## Debye temperature and volume per atom of crystals of space group P4/mmm

The 14 crystals of space group P4/mmm in the table come with their Debye temperature and volume per atom. These are LDA results from Quantum ESPRESSO. The mean atomic mass follows directly from each formula.

```json
[
  {"crystal": "LaSnPb2", "mean atomic mass (u)": 168, "elastic Debye temperature (K)": 185.6, "volume per atom (Å³)": 27.416},
  {"crystal": "Ba2TeSe", "mean atomic mass (u)": 120, "elastic Debye temperature (K)": 198.2, "volume per atom (Å³)": 37.570},
  {"crystal": "Ta2PtW", "mean atomic mass (u)": 185, "elastic Debye temperature (K)": 285.2, "volume per atom (Å³)": 16.087},
  {"crystal": "Ti2PtW", "mean atomic mass (u)": 119, "elastic Debye temperature (K)": 354.6, "volume per atom (Å³)": 14.822},
  {"crystal": "PtWMo2", "mean atomic mass (u)": 143, "elastic Debye temperature (K)": 394.4, "volume per atom (Å³)": 14.936},
  {"crystal": "SrCaS2", "mean atomic mass (u)": 48, "elastic Debye temperature (K)": 398.0, "volume per atom (Å³)": 23.749},
  {"crystal": "Ca2SeS", "mean atomic mass (u)": 48, "elastic Debye temperature (K)": 400.6, "volume per atom (Å³)": 22.925},
  {"crystal": "RhIr", "mean atomic mass (u)": 148, "elastic Debye temperature (K)": 479.6, "volume per atom (Å³)": 13.550},
  {"crystal": "BaGaO2F", "mean atomic mass (u)": 52, "elastic Debye temperature (K)": 512.0, "volume per atom (Å³)": 12.417},
  {"crystal": "MgCdO2", "mean atomic mass (u)": 42, "elastic Debye temperature (K)": 512.8, "volume per atom (Å³)": 11.205},
  {"crystal": "SrCaO2", "mean atomic mass (u)": 40, "elastic Debye temperature (K)": 541.4, "volume per atom (Å³)": 14.778},
  {"crystal": "Hf2CN", "mean atomic mass (u)": 96, "elastic Debye temperature (K)": 575.7, "volume per atom (Å³)": 11.556},
  {"crystal": "Nb2CN", "mean atomic mass (u)": 53, "elastic Debye temperature (K)": 736.3, "volume per atom (Å³)": 10.581},
  {"crystal": "Ti2CN", "mean atomic mass (u)": 30, "elastic Debye temperature (K)": 1002.7, "volume per atom (Å³)": 9.364}
]
```

The Debye temperature and the volume per atom tend to move in opposite directions. Ca2SeS and Ti2PtW go against this tendency. Ca2SeS has the higher Debye temperature (400.6 K against 354.6 K), but its volume per atom is larger (22.925 Å³ against 14.822 Å³).

Likewise, SrCaS2 and Ta2PtW do not follow the tendency. The Debye temperature is higher for SrCaS2 (398.0 K) than for Ta2PtW (285.2 K). The volume per atom of SrCaS2 is nonetheless larger (23.749 Å³ vs. 16.087 Å³). The highest Debye temperature in the table belongs to Ti2CN, at 1002.7 K. The lowest belongs to LaSnPb2, at 185.6 K. The 3 crystals that contain carbon have a mean Debye temperature of 771.6 K. The others average 387.5 K.